Table of volume per atom, elastic constant C44, transverse speed of sound and minimum optical phonon frequency, crystals that contain aluminium

The table gives volume per atom, elastic constant C44, transverse speed of sound and minimum optical phonon frequency of 9 crystals that contain aluminium. These are calculated values, obtained with r2SCAN in the unnamed code.

| crystal | volume per atom (Å³) | C44 (GPa) | transverse speed of sound (km/s) | min. optical phonon at Γ (cm⁻¹) |
|---|---|---|---|---|
| TiAlC2 (P4/mmm) | 10.0 | 103.0 | 5.381 | 239 |
| HfTi3Al2C2 (P3m1) | 14.6 | 116.0 | 4.567 | 82 |
| TiAl (P4/mmm) | 16.1 | 124.5 | 4.511 | 278 |
| Al2CoRu (Heusler) | 12.3 | 136.6 | 4.220 | 236 |
| ZrAl6W (P4/mmm) | 16.0 | 110.2 | 4.219 | 125 |
| Al5CuRuW (P4/mmm) | 14.1 | 117.4 | 3.897 | 115 |
| AlGa2In3P6 (P31m) | 23.0 | 34.5 | 3.156 | 69 |
| Al3CoNiPt (P4mm) | 12.5 | 120.5 | 3.067 | 84 |
| AlCu2Ag (P-3m1) | 13.9 | 43.3 | 2.363 | 69 |

- In most cases, a higher minimum optical phonon frequency goes with a higher transverse speed of sound.
- Compare ZrAl6W and HfTi3Al2C2. Minimum optical phonon frequency: 125 cm⁻¹ and 82 cm⁻¹. Transverse speed of sound: 4.219 km/s and 4.567 km/s. So ZrAl6W has the higher minimum optical phonon frequency but the lower transverse speed of sound.
- The transverse speed of sound ranges from 2.363 km/s for AlCu2Ag to 5.381 km/s for TiAlC2.